**A table of change in volume per atom, substitution energy and density of states near the Fermi level for zinc-doped crystals**

The table below collects the change in volume per atom, substitution energy and density of states near the Fermi level of 10 zinc-doped crystals, all of them calculated with r2SCAN in VASP 6.6.1.

```
crystal    crystal structure                      defect  change in volume (%)  substitution energy (eV)  DOS within 0.4 eV of the Fermi level (states/eV per atom)
AlBSb2                   R3m  Zn-doped, cell of 28 atoms                   1.9                      −1.8                                                        0.1
Cu4Pd                 P4_2/m  Zn-doped, cell of 40 atoms                   0.3                      −0.7                                                        0.3
Cu3Sn               P6_3/mmc  Zn-doped, cell of 24 atoms                  −2.4                      −0.1                                                        0.3
LaMgNi4                F-43m  Zn-doped, cell of 24 atoms                  −0.8                       0.0                                                        0.8
CaMg3                  Fm-3m  Zn-doped, cell of 32 atoms                  −1.7                       0.3                                                        0.5
TiNbAl6               P4/mmm  Zn-doped, cell of 32 atoms                   0.0                       0.6                                                        0.3
BaMg2Tl              Heusler  Zn-doped, cell of 32 atoms                  −1.0                       0.6                                                        0.4
Zr6AlSn                 Pm-3  Zn-doped, cell of 32 atoms                  −0.2                       0.6                                                        1.1
Al2Pt           antifluorite  Zn-doped, cell of 24 atoms                   0.0                       0.9                                                        0.4
Al3Ga3PN5               P3m1  Zn-doped, cell of 36 atoms                   0.4                       2.3                                                        0.0
```

The substitution energy and the density of states near the Fermi level of these crystals do not appear to be related in any clear way. The substitution energies range from −1.8 eV for Zn-doped AlBSb2 up to 2.3 eV for Zn-doped Al3Ga3PN5.

All defects are taken to be neutral, with energies given for the exchange of atoms with the pure elements.